### Calculated degrees of spin polarisation near the Fermi level of crystals that contain bismuth

For 17 crystals that contain bismuth, the degrees of spin polarisation near the Fermi level given below were obtained from LAK calculations performed with VASP. All structures used here were relaxed beforehand with PBE. Unlike the other columns, the mean atomic mass is determined by the formula alone and is not a result of the calculations.

| crystal | degree of spin polarisation (%) | mean atomic mass (u) |
|---|---|---|
| Mn2NiAuBi2 (R3m) | 66 | 130.6 |
| LuFeBiO (P4/nmm) | 47 | 113.9 |
| BaCr2Bi2O (P4/mmm) | 90 | 112.5 |
| SrCaMn2Bi4 (P4mm) | 23 | 134.2 |
| Fe2BiP (P-6m2) | 30 | 87.9 |
| Mn2AlBi (Pmn2_1) | 45 | 86.5 |
| BaSrCrBiO6 (F-43m) | 87 | 58.2 |
| DyBi (rock salt) | 92 | 185.7 |
| LaFeBiO (P4/nmm) | 69 | 104.9 |
| Al2RuBiO6 (R3) | 100 | 46.0 |
| AlFeBi2O6 (P4/mmm) | 11 | 59.7 |
| DyBi (CsCl type) | 84 | 185.7 |
| BaSrCrBiSe6 (F-43m) | 12 | 96.0 |
| Fe2RuBiO6 (R3) | 100 | 51.8 |
| DyBi (NiAs type) | 73 | 185.7 |
| BaCo2Bi2O (P4/mmm) | 17 | 114.9 |
| Sc2RuBiO6 (R3) | 100 | 49.6 |

No clear relation between the degree of spin polarisation near the Fermi level and the mean atomic mass is apparent in these data. For the 3 crystals that contain ruthenium, the mean degree of spin polarisation near the Fermi level amounts to 100 %. The remaining crystals average 53 %.